## Summary: bulk modulus, volume per atom and elastic constant C44 of crystals of space group R3m

For 8 crystals of space group R3m I computed the bulk modulus, volume per atom and elastic constant C44 with MACE-MPA-0 in MACE. The table gives the results. Some of these crystals exist only on paper, and calculations like these do not tell whether all of them can be made.

| crystal | bulk modulus (GPa) | volume per atom (Å³) | C44 (GPa) |
|---|---|---|---|
| HfWCN | 280.1 | 11.1 | 143.46 |
| Fe4CoNi3 | 158.2 | 11.6 | 43.09 |
| TiTaNb2C3 | 236.4 | 12.3 | 5.51 |
| Co3PtRh | 211.5 | 12.9 | 72.32 |
| Zn6CdO7 | 119.1 | 13.0 | 28.57 |
| BaTiNi2Sb2 | 66.2 | 23.0 | 35.80 |
| MgZn2Cd2S5 | 56.7 | 23.2 | 15.55 |
| Ga4InAs5 | 57.6 | 24.9 | 23.47 |

Crystals with a larger volume per atom mostly have a lower bulk modulus. TiTaNb2C3 and Fe4CoNi3 go against this. TiTaNb2C3 has the larger volume per atom of the two (12.3 Å³ against 11.6 Å³), but its bulk modulus of 236.4 GPa is higher than the 158.2 GPa of Fe4CoNi3.

Co3PtRh and Zn6CdO7 are almost equal in volume per atom, at 12.9 Å³ and 13.0 Å³. Their bulk moduli, 211.5 GPa and 119.1 GPa, are clearly apart. Ga4InAs5 has the largest volume per atom in the table (24.9 Å³), and HfWCN has the smallest volume per atom (11.1 Å³).